# Films that contain sulfur and their calculated electron affinity, ionisation energy and band gap

For 7 films that contain sulfur, the electron affinity, ionisation energy and band gap given here were obtained from PBEsol calculations carried out with SIESTA.

| crystal | crystal structure | film | electron affinity (eV) | ionisation energy (eV) | band gap (eV) |
|---|---|---|---|---|---|
| SnPbSeS(11-20) | R3m | 6.3 Å | 3.9 | 4.280 | 0.342 |
| Ba2SrS3(100) | – | 11 Å, Ba at the surface | 1.5 | 3.191 | 1.663 |
| Mg4TeS3(11-20) | P3m1 | 4.2 Å | 2.9 | 5.661 | 2.756 |
| ZrS2(010) | P2_1/c | 6.3 Å | 3.5 | 4.295 | 0.841 |
| PdSeS(010) | P2_1/c | 5.8 Å | 4.7 | 5.196 | 0.537 |
| Ge5Te3S2(010) | Cm | 4.0 Å | 3.5 | 4.938 | 1.388 |
| Cd2SeS(11-20) | P3m1 | 4.2 Å | 3.4 | 5.953 | 2.552 |

There is a general tendency for the electron affinity to be smaller in crystals whose band gap is larger. The tendency does not hold for every pair. Mg4TeS3(11-20) has the larger band gap (2.756 eV against 1.663 eV for Ba2SrS3(100)), yet its electron affinity of 2.9 eV is larger than that of Ba2SrS3(100), at 1.5 eV.

Of all the crystals in the table, PdSeS(010) shows the largest electron affinity (4.7 eV) and Ba2SrS3(100) the smallest (1.5 eV). Averaged over the 3 entries that contain selenium, the electron affinity is 4.0 eV, compared with 2.9 eV for the rest.